The following table reports calculated band gaps for 10 crystals that contain sulfur, obtained with RS-DDH in VASP. The geometries underlying these results were relaxed with r2SCAN in a preceding step. Unlike the other columns, the mean atomic mass does not result from the calculations and is obtained from the formula alone.

```
crystal	structure	band gap (eV)	mean atomic mass (u)
GaS	Pnnm	2.8	50.9
MgCdSeS	Pmm2	2.9	61.9
ZnCdSeS	Pmm2	2.0	72.2
BeCdSeS	Pmm2	2.6	58.1
Cd3TeS2	I-4m2	1.3	88.2
HfS2	Pca2_1	1.7	80.9
Zn3TeS2	I-4m2	2.2	64.6
Be2SeS	I-42d	3.9	32.3
Cd3HgS4	P3m1	1.7	83.3
MgCu2SiSe2S2	Fmm2	2.4	50.2
```

The largest band gap in the table belongs to Be2SeS (3.9 eV) and the smallest band gap to Cd3TeS2 (1.3 eV). The band gap and the mean atomic mass are inversely correlated: where the band gap is larger, the mean atomic mass is usually lower. For MgCdSeS and MgCu2SiSe2S2 the trend is reversed: MgCdSeS has the larger band gap of the two (2.9 eV against 2.4 eV), while its mean atomic mass is higher (61.9 u against 50.2 u). A mean band gap of 2.8 eV is found for the 5 crystals that contain selenium, and one of 1.9 eV for all others.

Not every crystal treated here is necessarily one that can be made, since calculations of this kind do not show this, and some exist only on paper.